### Crystals that contain ruthenium: volume per atom and density of states near the Fermi level

Listed below are the volume per atom and density of states near the Fermi level of 11 crystals that contain ruthenium, as calculated in GPAW with r2SCAN. It should be kept in mind that the mean atomic mass follows from the formula and is therefore not an outcome of the calculations.

| crystal | structure | volume per atom (Å³) | DOS within 0.2 eV of the Fermi level (states/eV per atom) | mean atomic mass (u) |
|---|---|---|---|---|
| CrRuCN | P6_3mc | 9.18 | 0.7 | 44.77 |
| TiRuCN | P6_3mc | 10.68 | 0.4 | 43.74 |
| Al3Cu4Ru3 | Pm | 12.93 | 0.5 | 63.83 |
| Ru2Si | P6_3/mmc | 13.21 | 1.3 | 76.74 |
| AlRu | CsCl type | 13.37 | 0.8 | 64.03 |
| IrRu3 | P-3m1 | 13.73 | 0.8 | 123.86 |
| HfNiRu2Si4 | Pm | 14.43 | 0.3 | 68.96 |
| ZrNiRuSi2 | I-4m2 | 14.51 | 0.4 | 61.43 |
| PtRu2W | Amm2 | 14.61 | 0.7 | 145.26 |
| TaAlRu2 | P4/mmm | 14.63 | 0.2 | 102.52 |
| RuMoGe2 | P2_1 | 14.78 | 0.6 | 85.57 |

A tendency can be observed for the mean atomic mass to be higher in crystals whose volume per atom is larger, though not without exceptions. ZrNiRuSi2 departs from this tendency: its volume per atom is larger than that of Ru2Si (14.51 Å³ against 13.21 Å³), yet its mean atomic mass is lower (61.43 u against 76.74 u).

ZrNiRuSi2 and PtRu2W have nearly the same volume per atom (14.51 Å³ and 14.61 Å³), yet their mean atomic mass differs clearly (61.43 u against 145.26 u). The largest volume per atom in the table belongs to RuMoGe2, at 14.78 Å³, while the smallest is that of CrRuCN, at 9.18 Å³.